We calculated the density and volume per atom for 11 crystals that contain oxygen with r2SCAN in ABINIT, and the results are listed below. The mean atomic mass in the table is not a result of the calculations. It follows directly from the chemical formula.

\begin{tabular}{lrrr}
\hline
crystal & density (g/cm³) & mean atomic mass (u) & volume per atom (Å³) \\
\hline
BiO (R3m) & 8.79 & 112 & 21.2 \\
PbO (P4/nmm) & 8.69 & 112 & 21.3 \\
CdO2 (CdI2 type) & 6.73 & 48 & 11.9 \\
SnO2 (R-3m) & 6.46 & 50 & 12.9 \\
ZnCdO2 (P3m1) & 6.24 & 52 & 13.9 \\
BaTiO3 (R3m) & 5.85 & 47 & 13.2 \\
Ti2O (CdI2 type) & 5.06 & 37 & 12.2 \\
TiO2 (P4\_2/mnm) & 4.24 & 27 & 10.4 \\
Al2O3 (P-3m1) & 2.92 & 20 & 11.6 \\
LiO (P4/mmm) & 2.62 & 11 & 7.3 \\
CaH2O2 (P-3m1) & 2.25 & 15 & 11.0 \\
\hline
\end{tabular}

The highest density belongs to BiO (8.79 g/cm³), and the lowest to CaH2O2 (2.25 g/cm³). As a general tendency, the mean atomic mass is higher where the density is higher.

The trend is not followed by CdO2 and ZnCdO2. The density of CdO2 is higher (6.73 g/cm³, against 6.24 g/cm³ for ZnCdO2), while the mean atomic mass of CdO2, at 48 u, is lower than the 52 u of ZnCdO2. Each atom in ZnCdO2 takes up 13.9 Å³, while each atom in CdO2 takes up 11.9 Å³. This difference in volume is why ZnCdO2 is less dense, even with its heavier atoms.